### Calculated band gap and mean nearest-neighbour distance of sheets that contain oxygen

Here 12 sheets that contain oxygen are set out with their band gap and mean nearest-neighbour distance. None of these figures is measured: each was computed with r2SCAN in the unnamed code.

```
crystal     band gap (eV)  mean nearest-neighbour distance (Å)
MgGeSn4O6           2.877                                 2.07
BiBrO               2.853                                 2.61
MgSn2O3             2.502                                 2.10
ZnSn2O3             2.426                                 2.10
Bi3SbBr4O4          2.114                                 2.55
CrClO               1.642                                 2.09
CdGeSn2O4           1.603                                 2.08
CrBrO               1.411                                 2.14
CrIO                0.901                                 2.22
Sb2Se2O             0.000                                 2.50
CuSnO2              0.000                                 2.00
CeTeO               0.000                                 2.60
```

- The mean nearest-neighbour distance is largest for BiBrO (2.61 Å) and smallest for CuSnO2 (2.00 Å).
- Setting the band gap against the mean nearest-neighbour distance, we find no consistent pattern in these crystals.
- Compare MgGeSn4O6 and BiBrO. Their band gaps are nearly equal (2.877 eV and 2.853 eV), whereas the mean nearest-neighbour distance is 2.07 Å for the one and 2.61 Å for the other.